We consider 8 crystals of two elements. Their volume per atom, maximum zone-centre phonon frequency without LO shift and elastic constant C44, given in the table, are results of PET-MAD-S 1.6 calculations carried out in UPET. The column of mean atomic masses is derived from the formulas and not from the calculations.

```
crystal  structure  volume per atom (Å³)  max. phonon at Γ, no LO shift (cm⁻¹)  C44 (GPa)  mean atomic mass (u)
YAu      CsCl type                23.307                                  96.1       29.4                 142.9
CoSi2     fluorite                12.471                                 305.5       82.0                  38.4
InCu7        Fm-3m                12.694                                 260.0       85.2                  70.0
HfAl2       P6/mmm                17.435                                 391.0       88.8                  77.5
TaB2        P6/mmm                 9.123                                 831.3      252.3                  67.5
LaBi     rock salt                36.845                                  91.3       14.7                 173.9
Ge3N4       P6_3/m                12.308                                 899.2       71.7                  39.1
InSb      wurtzite                34.968                                 175.5       16.5                 118.3
```

The elastic constant C44 and the volume per atom tend to move in opposite directions: where the elastic constant C44 is higher, the volume per atom is mostly smaller. Consider, as a counterexample, HfAl2 and Ge3N4. The elastic constant C44 is 88.8 GPa for HfAl2 and 71.7 GPa for Ge3N4, whereas the volume per atom is 17.435 Å³ and 12.308 Å³, so the volume per atom of HfAl2 is larger despite its higher elastic constant C44.